**Net spin moment per atom, work function, mean nearest-neighbour distance and density of states near the Fermi level, films with (111) faces**

Calculated with PBE in Quantum ESPRESSO: net spin moment per atom, work function, mean nearest-neighbour distance and density of states near the Fermi level for 8 films with (111) faces.

| crystal | crystal structure | film | net moment per atom (μB) | work function (eV) | mean nearest-neighbour distance (Å) | DOS within 0.2 eV of the Fermi level (states/eV per atom) |
|---|---|---|---|---|---|---|
| NiPt3(111) | Cu3Au type | 4.5 Å | 0.40 | 5.45 | 2.6637 | 1.850 |
| Nb2Co3Ir3(111) | – | 9 Å, Co at the surface | 0.47 | 4.51 | 2.5631 | 1.087 |
| VAg3(111) | Cu3Au type | 9.5 Å | 0.88 | 4.34 | 2.8587 | 0.995 |
| FeW3(111) | – | 7 Å, Fe at the surface | 0.57 | 4.39 | 2.5517 | 0.934 |
| Co2Ir4P3(111) | – | 10 Å, Co at the surface | 0.24 | 4.22 | 2.3691 | 0.900 |
| FeSi2(111) | fluorite | 15.6 Å | 0.00 | 4.94 | 2.3085 | 0.872 |
| Ti2Al3(111) | – | 12 Å, Ti at the surface | 0.45 | 4.39 | 2.7898 | 0.821 |
| MnZn3(111) | Cu3Au type | 6.6 Å | 0.92 | 4.35 | 2.6800 | 0.558 |

A larger net spin moment per atom generally goes with a larger mean nearest-neighbour distance here, though not in every case. One exception: the net spin moment per atom of FeW3(111) is larger than that of NiPt3(111), 0.57 μB against 0.40 μB, yet its mean nearest-neighbour distance, 2.5517 Å, is smaller than 2.6637 Å.